Below are 13 crystals of space group P2_1 with their Young's modulus, minimum optical phonon frequency, density and volume per atom. All values come from SevenNet-0 calculations run in SevenNet 0.13.0.

| crystal | Young's modulus (GPa) | min. optical phonon at Γ (cm⁻¹) | density (g/cm³) | volume per atom (Å³) |
|---|---|---|---|---|
| TiSiO4 | 44 | 34.8 | 2.08 | 18.666 |
| SiCO4 | 102 | 48.8 | 2.60 | 11.090 |
| Re2SiGe | 88 | 56.6 | 13.58 | 14.462 |
| GaFe2Sb | 78 | 75.1 | 8.66 | 14.526 |
| Mn2AlSb | 115 | 78.8 | 7.16 | 14.997 |
| MnGaFeAs | 102 | 82.8 | 7.96 | 13.317 |
| Ni2SiGe | 63 | 86.0 | 7.46 | 12.129 |
| YTaO4 | 191 | 91.0 | 7.54 | 12.251 |
| CoPdSi2 | 114 | 93.2 | 7.29 | 12.612 |
| FeNiSiGe | 114 | 97.2 | 7.49 | 11.931 |
| Fe2SiGe | 131 | 100.8 | 7.45 | 11.831 |
| TiNbO4 | 121 | 107.0 | 4.69 | 12.084 |
| YAlGaN3 | 160 | 127.2 | 4.81 | 13.088 |

Across the table the Young's modulus ranges from 44 GPa for TiSiO4 to 191 GPa for YTaO4. The minimum optical phonon frequency mostly follows the Young's modulus. A crystal whose Young's modulus is higher usually also has a higher minimum optical phonon frequency. An exception appears with SiCO4, whose Young's modulus of 102 GPa exceeds that of Ni2SiGe (63 GPa). Its minimum optical phonon frequency, 48.8 cm⁻¹, is nevertheless lower than that of Ni2SiGe, 86.0 cm⁻¹. Averaged over the 7 crystals that contain silicon, the Young's modulus is 94 GPa. For the rest it is 128 GPa.